Net spin moment per atom, density of states near the Fermi level and mean nearest-neighbour distance across a set of crystals that contain iron

Using the unnamed code with PBEsol, the net spin moment per atom, density of states near the Fermi level and mean nearest-neighbour distance were calculated for 9 crystals that contain iron, and the results are gathered in the table. Only the mean atomic mass is not computed here. It is fixed by the formula of each crystal.

```
crystal     structure  mean atomic mass (u)  net moment per atom (μB)  DOS within 0.2 eV of the Fermi level (states/eV per atom)  mean nearest-neighbour distance (Å)
Fe3CoPd3         I4mm                    78                       1.6                                                       0.78                               2.5264
FeCo           P2_1/m                    57                       2.1                                                       0.91                               2.3945
MnFe5Co4       P4/mmm                    57                       2.1                                                       0.94                               2.4172
Fe5Co2Ni3        P2/m                    57                       1.7                                                       0.95                               2.4721
Fe6AuPt        P4/mmm                    91                       2.0                                                       1.00                               2.5989
FeCo2Ni2         C2/m                    58                       1.4                                                       1.04                               2.4490
AlFe        CsCl type                    41                       0.3                                                       1.06                               2.4641
FeNi3PtIr3      P-4m2                   125                       0.4                                                       1.15                               2.5442
Fe2CoNi2         R-3m                    58                       1.5                                                       1.22                               2.4606
```

Broadly, crystals with a larger net spin moment per atom tend to have a lower density of states near the Fermi level. Still, there are departures from the trend, such as MnFe5Co4 and Fe3CoPd3. Here MnFe5Co4 has the larger net spin moment per atom, at 2.1 μB against 1.6 μB, while its density of states near the Fermi level is higher, at 0.94 states/eV per atom against 0.78 states/eV per atom. Taken as a group, the 6 crystals that contain cobalt show a mean net spin moment per atom of 1.7 μB. For the remaining crystals the mean is 0.9 μB.